The table below lists the density, formation energy and volume per atom of 7 crystals of space group P-6m2, all calculated with PBEsol+SOC in VASP.

```
crystal   density (g/cm³)  formation energy (eV/atom)  volume per atom (Å³)
NbWC2                11.5                     -0.1714                 10.84
TaNbC2               10.8                     -0.1856                 11.42
HfNbC2               10.1                     -0.1731                 12.09
NbAlC2                5.6                      0.1298                 10.69
Mg4As2Te              3.0                     -0.4165                 29.41
Mg4As2Se              2.9                     -0.5782                 27.09
Mg4As2S               2.5                     -0.6355                 25.97
```

On the whole, the formation energy goes down as the volume per atom goes up: where the volume per atom is larger, the formation energy is mostly lower. Compare Mg4As2Te with Mg4As2S: the volume per atom is 29.41 Å³ for Mg4As2Te and 25.97 Å³ for Mg4As2S, so Mg4As2Te has the larger volume per atom. Even so, its formation energy of -0.4165 eV/atom is higher than the -0.6355 eV/atom of Mg4As2S. If you separate out the 4 crystals that contain niobium, their mean volume per atom is 11.26 Å³, compared with 27.49 Å³ for the rest. The volume per atom is largest for Mg4As2Te (29.41 Å³) and smallest for NbAlC2 (10.69 Å³). Look at Mg4As2S 25.97 Å³, Mg4As2Se 27.09 Å³, Mg4As2Te 29.41 Å³, where just one element goes down the periodic table within its group. The volume per atom increases throughout.